## Crystals that contain copper compared by maximum instantaneous d-shell moment and maximum lasting d-shell moment

The table lists the maximum instantaneous d-shell moment and maximum lasting d-shell moment of 12 crystals that contain copper, calculated with PBEsol+DMFT in w2dynamics. Before these calculations, the structures were relaxed with PBEsol. DMFT describes the paramagnet at 600 K. Mean atomic masses are taken from the formulas, not from the calculations.

```
crystal     structure  max. instantaneous moment of a d shell (μB)  max. lasting moment of a d shell (μB)  mean atomic mass (u)
FeCu3Se4        P-43m                                        2.701                                  2.355                    70
Lu2CuO4        I4/mmm                                        0.800                                  0.227                    68
FeCu7           Fm-3m                                        2.570                                  2.364                    63
Co3Cu5           P2/m                                        1.646                                  1.054                    62
CrCu5            Cmmm                                        4.144                                  4.015                    62
CoCu             Amm2                                        1.659                                  1.112                    61
Cd5CuO6          P31m                                        0.976                                  0.941                    60
Co3Ni4Cu         P2/m                                        1.696                                  1.133                    59
FeCu3Se2S2       Cmm2                                        2.616                                  2.237                    59
La2CuO4        I4/mmm                                        0.741                                  0.165                    58
Zn3CuS4         P-43m                                        0.458                                  0.050                    48
SrCuO2         P4/mmm                                        0.752                                  0.167                    46
```

Maximum lasting d-shell moment and maximum instantaneous d-shell moment mostly change together, with larger maximum lasting d-shell moments going along with larger maximum instantaneous d-shell moments. The trend does not always hold. FeCu7 has a larger maximum lasting d-shell moment than FeCu3Se4 (2.364 μB against 2.355 μB), yet its maximum instantaneous d-shell moment is smaller: 2.570 μB compared with 2.701 μB.